# Calculated elastic constant C33, lattice parameter a and elastic constant C12 of crystals of space group P4/mmm that contain chlorine

Listed below are 14 crystals of space group P4/mmm that contain chlorine with their elastic constant C33, lattice parameter a and elastic constant C12. All values were computed with PBEsol using the unnamed code.

```
crystal,C33 (GPa),a (Å),C12 (GPa)
Cs2AuPCl6,34,4.955,32
LaSc2S4Cl,77,4.771,63
BaSrBiCl,81,4.667,29
BaSrSbCl,87,4.618,30
BaSrAsCl,102,4.462,34
BaSrPCl,110,4.409,36
LaBi2ClO4,86,3.934,77
YBi2ClO4,91,3.844,96
LuBi2ClO4,92,3.817,102
MgZr2As3Cl,194,3.793,91
Ag2ClF,119,3.724,63
MgZr2P3Cl,221,3.684,96
Cu2ClF,190,3.472,67
MgZr2N3Cl,354,3.165,87
```

Extremes of elastic constant C33: maximum 354 GPa (MgZr2N3Cl), minimum 34 GPa (Cs2AuPCl6). Crystals with a larger lattice parameter a tend to have a lower elastic constant C33.

A deviation: BaSrAsCl has lattice parameter a 4.462 Å and elastic constant C33 102 GPa, while LaBi2ClO4 has lattice parameter a 3.934 Å and elastic constant C33 86 GPa. Although the lattice parameter a of BaSrAsCl is larger, its elastic constant C33 is higher. The elastic constant C33 decreases steadily down the group: BaSrPCl 110 GPa, BaSrAsCl 102 GPa, BaSrSbCl 87 GPa, BaSrBiCl 81 GPa. Within the table, the 3 crystals that contain zirconium show a mean elastic constant C33 of 256 GPa, compared with 97 GPa for those that do not.